# Crystals of space group R3m that contain selenium: mean nearest-neighbour distance and band gap

The table holds calculated mean nearest-neighbour distance and band gap. It covers 10 crystals of space group R3m that contain selenium. The method is PBE, and the program is GPAW 26.7.0.

| crystal | mean nearest-neighbour distance (Å) | band gap (eV) |
|---|---|---|
| Hg2TeSe | 2.76 | 0.00 |
| HgPbSeS | 2.73 | 0.49 |
| MgCd4Se5 | 2.65 | 0.74 |
| GaAuSeS | 2.64 | 0.00 |
| LiInSe2 | 2.55 | 0.17 |
| MgCr4Se8 | 2.53 | 0.00 |
| Li4GaTl3Se8 | 2.51 | 0.00 |
| MnZnSe2 | 2.50 | 0.18 |
| LiAlSe2 | 2.38 | 0.71 |
| ZnGeSeC | 2.14 | 0.00 |

Compare MgCd4Se5 with GaAuSeS. Their mean nearest-neighbour distances nearly match, at 2.65 Å and 2.64 Å. Their band gaps do not, at 0.74 eV and 0.00 eV. No clear trend links mean nearest-neighbour distance and band gap in these data.